Calculations with LDA, run in FLEUR, gave the band gaps of 15 crystals that contain iodine, which are listed in the table. Before these calculations, the structures were relaxed with PBE. Unlike the other columns, the mean atomic mass did not come from the calculations. It followed directly from the formula.

| crystal | structure | mean atomic mass (u) | band gap (eV) |
|---|---|---|---|
| Pb2SbI | P4/mmm | 165.8 | 0.000 |
| Ba2SbI | P4/mmm | 130.8 | 0.000 |
| Cd2SbI | R-3m | 118.4 | 0.000 |
| Cs2IBr | P4/mmm | 118.2 | 3.285 |
| RbAgI2 | P-3m1 | 111.8 | 1.839 |
| Cd2AsI | R-3m | 106.7 | 0.000 |
| Pr2Co2I | P6_3/mmc | 105.3 | 0.000 |
| Pr2Ni2I | P6_3/mmc | 105.2 | 0.000 |
| Li2HgI4 | P-42m | 103.2 | 1.465 |
| CsRb3I2Br2 | I4/mmm | 100.4 | 3.460 |
| Rb2IBr | P4/mmm | 94.4 | 2.877 |
| BaLi2I4 | P-42m | 94.1 | 3.402 |
| K2IBr | P4/mmm | 71.2 | 2.760 |
| LiI | rock salt | 66.9 | 4.009 |
| KNaLi2I2Cl2 | R3m | 50.1 | 3.096 |

For K2IBr 2.760 eV, Rb2IBr 2.877 eV, Cs2IBr 3.285 eV, which differed only in one element taken from further down the same group, the band gap rose at each step. On the whole, the band gap was smaller where the mean atomic mass was higher, although the tendency was not strict.

Cs2IBr did not follow this tendency. Its mean atomic mass was higher than that of Li2HgI4 (118.2 u against 103.2 u), yet its band gap was larger, at 3.285 eV against 1.465 eV. Likewise, Pr2Ni2I had a band gap of 0.000 eV while RbAgI2 had one of 1.839 eV, which was larger, even though RbAgI2 had the higher mean atomic mass (111.8 u against 105.2 u).